**The elastic constant C11, Young's modulus and mean nearest-neighbour distance of crystals that contain phosphorus**

This step of the workflow collects the elastic constant C11, Young's modulus and mean nearest-neighbour distance of 10 crystals that contain phosphorus, each calculated with PBEsol using GPAW 26.7.0.

| crystal | C11 (GPa) | Young's modulus (GPa) | mean nearest-neighbour distance (Å) |
|---|---|---|---|
| NbP (WC type) | 280.6 | 301 | 2.5236 |
| LuCoCuP2 (I-4m2) | 262.1 | 207 | 2.3858 |
| LuNiP (half-Heusler) | 224.2 | 147 | 2.5075 |
| Al2AsP (R3m) | 143.9 | 108 | 2.3948 |
| Al2InSbP2 (I-4m2) | 122.3 | 90 | 2.4715 |
| MgCd2AsP (P3m1) | 104.5 | 64 | 2.6825 |
| AlIn4SbP4 (I-4) | 101.2 | 82 | 2.4888 |
| Cd2PI (R3m) | 67.7 | 24 | 2.5850 |
| K2CuPCl6 (Fm-3m) | 62.0 | 44 | 2.6173 |
| Rb4HgP2 (R-3m) | 27.6 | 20 | 2.9747 |

Across most of the table, the crystals with a larger mean nearest-neighbour distance are the ones with a lower Young's modulus. This does not hold for NbP and Al2AsP. Although NbP has the larger mean nearest-neighbour distance of the two (2.5236 Å against 2.3948 Å), its Young's modulus is higher, at 301 GPa against 108 GPa. The comparison of LuNiP with Al2InSbP2 gives a further exception. Although LuNiP reaches a larger mean nearest-neighbour distance of 2.5075 Å, compared with 2.4715 Å for Al2InSbP2, its Young's modulus (147 GPa) is higher than that of Al2InSbP2 (90 GPa). A similar mean nearest-neighbour distance does not mean a similar Young's modulus here. The mean nearest-neighbour distance is 2.5236 Å for NbP and 2.5075 Å for LuNiP, while the Young's modulus is 301 GPa and 147 GPa. The mean nearest-neighbour distance ranges from 2.3858 Å for LuCoCuP2 to 2.9747 Å for Rb4HgP2.